Crystals that contain bismuth and their calculated volume per atom, effective electron mass and formation energy

Calculations with PBEsol in VASP give the volume per atom, effective electron mass and formation energy listed below for 14 crystals that contain bismuth.

```
crystal	volume per atom (Å³)	electron mass (mₑ)	formation energy (eV/atom)
LiHfTiBiO6 (R3)	12.070	0.854	-2.655
CaAlPbBiO6 (F-43m)	12.411	0.211	-1.875
BiF3 (Pnma)	13.300	1.176	-2.457
Mg3BiH3 (Pm-3m)	21.083	0.196	0.331
NaBiTe2 (R3m)	39.949	0.361	-0.305
TaBi2SbO8 (P2/c)	15.733	1.121	-1.701
BiSbO4 (P2_1/c)	14.757	0.500	-1.360
BiSbTe2Se2 (C2/m)	32.098	0.200	-0.159
Bi3SbTe3S3 (Cm)	29.595	0.179	-0.221
Ba2TaBiO6 (C2/m)	15.667	0.473	-2.627
LaSn2BiO6 (R-3)	16.364	0.991	-1.667
ScBiSO2 (I4mm)	15.452	0.509	-1.985
Al4BiSb3 (Cm)	29.938	0.153	-0.048
BiVO4 (I4_1/amd)	14.252	1.232	-2.050
```

The table shows a tendency for the formation energy to be higher in crystals whose volume per atom is larger. The tendency does not hold for every pair. For NaBiTe2, the volume per atom is larger than for Mg3BiH3 (39.949 Å³ and 21.083 Å³), but the formation energy is lower (-0.305 eV/atom and 0.331 eV/atom). Among these crystals, the formation energy of Mg3BiH3 is the highest, at 0.331 eV/atom. That of LiHfTiBiO6 is the lowest, at -2.655 eV/atom. Averaged over the 8 crystals that contain oxygen, the formation energy is -1.990 eV/atom. For the remaining crystals the mean is -0.476 eV/atom.